This table reports calculated volume per atom, maximum atomic spin moment and density for 6 crystals that contain platinum. The calculations were made with PBEsol in the unnamed code. The mean atomic mass in the table is not a result of the calculations but follows from the chemical formula.

```
crystal   structure  mean atomic mass (u)  volume per atom (Å³)  max. spin moment of an atom (μB)  density (g/cm³)
CrPt2W5       P-4m2                 170.2                 15.04                              0.78            18.78
FePt3        P4/mmm                 160.3                 14.31                              3.27            18.60
Cr3Pt2W3        R32                 137.2                 14.00                              0.75            16.28
Cr2PtW         Ama2                 120.7                 13.47                              0.74            14.89
Fe3Ni2Pt       Pmma                  80.0                 11.69                              2.76            11.37
Mn3Ni2Pt       Pmma                  79.5                 12.76                              3.53            10.35
```

Every crystal holds the same rank in mean atomic mass as in density.